This entry records band gap and ionisation energy of 10 sheets that contain gallium. The values were calculated with PBE, using CP2K 2026.2. Relaxation of the structures had been done with PBEsol, ahead of the calculations listed here.

```
crystal	band gap (eV)	ionisation energy (eV)
Li3AlGa2S6	2.779	7.01
Li3ScGa2S6	2.425	6.94
Li3Ga2InS6	2.475	6.94
GaIn2Se3	1.805	5.71
GaIn5Se6	1.684	5.70
Ga2InSe3	1.812	5.61
GaSe	1.914	5.52
Ga2In4TeSe5	1.185	5.52
GaSbSe2S	0.641	5.49
Al7GaTe4Se4	1.531	5.15
```

The highest ionisation energy was found for Li3AlGa2S6, at 7.01 eV. The lowest ionisation energy was that of Al7GaTe4Se4, at 5.15 eV. A tendency showed between ionisation energy and band gap: the two mostly rose together. The comparison of GaIn5Se6 with GaSe ran the other way. With 5.70 eV against 5.52 eV, GaIn5Se6 had the higher ionisation energy, yet its band gap of 1.684 eV was smaller than the 1.914 eV of GaSe.